### Table of density and lattice parameter a for crystals of space group P-4m2 that contain sulfur

Using the chgnet package and CHGNet 0.3.0, we calculated the density and lattice parameter a for 7 crystals of space group P-4m2 that contain sulfur, and the table shows the results. One property here is not a result of the calculations at all: the mean atomic mass follows from the formula alone.

```
crystal    density (g/cm³)  a (Å)  mean atomic mass (u)
Hg2SeS                 7.4   4.33                 128.1
Mg2SeS                 2.6   4.15                  39.9
Cd2SeS                 5.0   4.31                  84.0
Zn2SeS                 4.6   3.95                  60.4
CdZnS2                 4.4   3.96                  60.5
Hg4TeSeS2              7.4   4.40                 134.1
Zn3HgS4                5.0   3.90                  65.6
```

Crystals with a larger lattice parameter a tend to have a higher mean atomic mass as well, though not in every case. The trend does not hold for Mg2SeS and Zn3HgS4. With 4.15 Å against 3.90 Å, Mg2SeS is the one whose lattice parameter a is larger, but its mean atomic mass is lower (39.9 u against 65.6 u).

Of all the crystals here, Hg4TeSeS2 has the largest lattice parameter a (4.40 Å) and Zn3HgS4 the smallest (3.90 Å). In Zn2SeS 3.95 Å, Cd2SeS 4.31 Å, Hg2SeS 4.33 Å, one element moves down its group while the rest stay the same, and each step raises the lattice parameter a. On average, the lattice parameter a is 3.94 Å for the 3 crystals that contain zinc and 4.30 Å for the others.